Crystals that contain calcium: computed band gaps

Calculations with RPBE, carried out in VASP, give the band gaps of the 7 crystals that contain calcium listed below. Before these calculations, all structures were relaxed with r2SCAN. As for the mean atomic mass, it follows from the formula rather than from the calculations.

| crystal | structure | mean atomic mass (u) | band gap (eV) |
|---|---|---|---|
| Ca3Zn2CdSe3S3 | P31m | 58 | 1.72 |
| CaZr2PbO6 | I-42m | 53 | 3.43 |
| CsCa4AsO3 | P-6m2 | 46 | 1.66 |
| Ca4HfN4 | P-1 | 44 | 1.33 |
| RbCa4AsO3 | P-6m2 | 41 | 1.54 |
| KCa4AsO3 | P-6m2 | 36 | 1.47 |
| NaCa4AsO3 | P-6m2 | 34 | 1.03 |

CaZr2PbO6 has the largest band gap in the table, 3.43 eV, and NaCa4AsO3 the smallest band gap, 1.03 eV. Where the mean atomic mass is higher, the band gap is mostly larger too. Against this trend, Ca3Zn2CdSe3S3 has a higher mean atomic mass than CaZr2PbO6 (58 u and 53 u), but a band gap that is smaller, 1.72 eV as opposed to 3.43 eV. Replacing one element by the next one down its group, as in NaCa4AsO3 1.03 eV, KCa4AsO3 1.47 eV, RbCa4AsO3 1.54 eV, CsCa4AsO3 1.66 eV, raises the band gap at each step.